# Formation energies of crystals of space group Pmn2_1

For 13 crystals of space group Pmn2_1 we have calculated the formation energies with PBE, using CP2K 2026.2, and the results are collected in the following table. The mean atomic mass in the table is not a result of the calculations but follows directly from the formula.

| crystal | formation energy (eV/atom) | mean atomic mass (u) |
|---|---|---|
| Zr2SiPb | -0.401 | 104.4 |
| PdPtGe2 | -0.438 | 111.7 |
| TiWO4 | -2.431 | 49.3 |
| NiRuSi2 | -0.567 | 54.0 |
| BaSrZr2O6 | -3.277 | 50.3 |
| ScTaAl2 | -0.186 | 70.0 |
| ScNbGe2 | -0.553 | 70.8 |
| Li3VO4 | -2.382 | 17.0 |
| TiRuSi2 | -0.563 | 51.3 |
| CoPtSi2 | -0.603 | 77.5 |
| MoTeSe | -0.164 | 100.8 |
| NbMoO4 | -2.130 | 42.1 |
| OsTeSe | -0.005 | 132.3 |

We can see a general tendency here: where the mean atomic mass is higher, the formation energy is mostly higher as well. PdPtGe2 is one case that doesn't fit. Its mean atomic mass of 111.7 u is higher than the 70.0 u of ScTaAl2. Its formation energy of -0.438 eV/atom is lower than the -0.186 eV/atom of ScTaAl2. We see the same kind of departure in BaSrZr2O6 and Li3VO4. Of the two, BaSrZr2O6 has the higher mean atomic mass, with 50.3 u against 17.0 u for Li3VO4, and yet the formation energy of BaSrZr2O6, -3.277 eV/atom, is lower than that of Li3VO4, -2.382 eV/atom. The crystals BaSrZr2O6 and TiRuSi2 have nearly the same mean atomic mass, 50.3 u and 51.3 u, yet their formation energy differs clearly, at -3.277 eV/atom for BaSrZr2O6 and -0.563 eV/atom for TiRuSi2. Averaging over the 4 crystals that contain oxygen, we obtain a formation energy of -2.555 eV/atom, whereas the rest of the table gives -0.387 eV/atom. The formation energy is highest for OsTeSe, where it reaches -0.005 eV/atom, and lowest for BaSrZr2O6, where it comes to -3.277 eV/atom.